For 17 films that contain barium, the table shows the density of states near the Fermi level, surface energy and work function. These were obtained from PBE calculations in Quantum ESPRESSO.

```
crystal             crystal structure    film  DOS within 0.2 eV of the Fermi level (states/eV per atom)  surface energy (J/m²)  work function (eV)
Ba2RuO4(001)                   I4/mmm  13.6 Å                                                        0.5                  0.365                1.99
BaPb(010)                        Cmcm  19.4 Å                                                        0.4                  0.234                2.07
K2Ba3Sr3(11-20)                   R3m   3.5 Å                                                        1.8                  0.278                2.33
Ba2InBi(010)                     Amm2   5.3 Å                                                        1.6                  0.545                2.44
Ba3SrBi2(100)                    Immm   8.0 Å                                                        0.7                  0.400                2.58
BaCu(10-10)                  P6_3/mmc   7.8 Å                                                        0.8                  0.568                2.68
BaSi2(110)                   I4_1/amd   5.0 Å                                                        0.3                  0.475                2.73
BaZn2(001)                       Imma  10.2 Å                                                        0.9                  0.563                2.73
BaCa5(010)                       C2/m  12.0 Å                                                        1.4                  0.515                2.83
BaScSiGe(010)                    Amm2   6.4 Å                                                        1.1                  0.956                3.08
Ba3Al2Si2(010)                   Immm  12.8 Å                                                        0.7                  0.727                3.09
Ba2PdO3(010)                     Immm   6.2 Å                                                        0.6                  0.856                3.25
Ba3Al3SiGe2(10-10)                R32   8.7 Å                                                        0.6                  0.734                3.29
BaPtSb(11-20)                   P-6m2  11.5 Å                                                        0.7                  0.672                3.52
BaNi2As2(001)                    C2/m  11.9 Å                                                        0.7                  0.586                4.12
BaCo2As2(101)                  I4/mmm   3.8 Å                                                        0.8                  0.868                4.16
BaAgRhAs2(100)                  I-4m2   4.4 Å                                                        0.5                  0.476                4.33
```

In this table, the density of states near the Fermi level and the surface energy show no clear relation. The density of states near the Fermi level of K2Ba3Sr3(11-20) is 1.8 states/eV per atom, the highest in the table. The density of states near the Fermi level of BaSi2(110) is 0.3 states/eV per atom, the lowest.